Calculated work function and density of states near the Fermi level for films that contain cobalt

The table below covers 7 films that contain cobalt. Its columns give the work function and density of states near the Fermi level. None of these values was measured. They come from PBEsol calculations in CP2K. The structures used here come from an earlier relaxation with r2SCAN.

\begin{tabular}{lrrrr}
\hline
crystal & crystal structure & film & work function (eV) & DOS within 0.2 eV of the Fermi level (states/eV per atom) \\
\hline
HfCoNiSi2(100) & P4/nmm & 7.4 Å & 4.7 & 0.8 \\
CoNiSi3Ge(11-20) & R3m & 3.8 Å & 4.7 & 0.5 \\
LuCoCuP2(100) & I-4m2 & 7.5 Å & 4.0 & 0.5 \\
CoNiSi4(100) & Pmmn & 3.8 Å & 4.7 & 0.4 \\
TiAlCoCu(110) & Pmm2 & 8.7 Å & 4.5 & 1.0 \\
Co2NiSi6(11-20) & P-3m1 & 7.5 Å & 5.2 & 0.6 \\
Al4CoIr2(0001) & R-3m & 19.9 Å & 4.6 & 0.5 \\
\hline
\end{tabular}

TiAlCoCu(110) has the highest density of states near the Fermi level in the table, at 1.0 states/eV per atom. CoNiSi4(100) has the lowest density of states near the Fermi level, at 0.4 states/eV per atom. In this table, the work function and the density of states near the Fermi level show no clear relation.